**Calculated distance to the site's neighbours, change in volume per atom and maximum gap near the Fermi level of point defects in crystals that contain aluminium**

The table below gives distance to the site's neighbours, change in volume per atom and maximum gap near the Fermi level for 7 point defects in crystals that contain aluminium. All values were obtained from PBE calculations carried out in GPAW.

```
crystal   crystal structure                                             defect  mean distance to neighbours (Å)  change in volume (%)  max. gap near the Fermi level (eV)
Al2CdTe4                I-4                         Zn-doped, cell of 35 atoms                           2.6728                 -0.60                                 1.6
Al3BiO6                  R3                         Ge-doped, cell of 40 atoms                           2.2024                 -1.71                                 1.6
Al4AsP3               P-4m2  12.5% Ge, +1.5% biaxial strain in the (001) plane                           2.4979                  0.37                                 1.2
Al2AsP                P-4m2                                             25% Ge                           2.4953                  2.26                                 1.1
AlCuS2                I-42d                          I-doped, cell of 32 atoms                           3.0068                  3.43                                 1.0
GaAlAs2                 R3m                         Ge-doped, cell of 28 atoms                           2.4684                  0.41                                 0.5
AlGa2As3               P3m1                         Mg-doped, cell of 36 atoms                           2.5836                  0.72                                 0.4
```

The change in volume per atom and the maximum gap near the Fermi level broadly move in opposite directions: a larger change in volume per atom usually goes with a smaller maximum gap near the Fermi level. An example that departs from the trend is Al2AsP with 25% Ge. Its change in volume per atom of 2.26 % lies above the 0.41 % of Ge-doped GaAlAs2, yet its maximum gap near the Fermi level is larger: 1.1 eV against 0.5 eV. The 4 crystals that contain arsenic have a mean maximum gap near the Fermi level of 0.8 eV, the others one of 1.4 eV.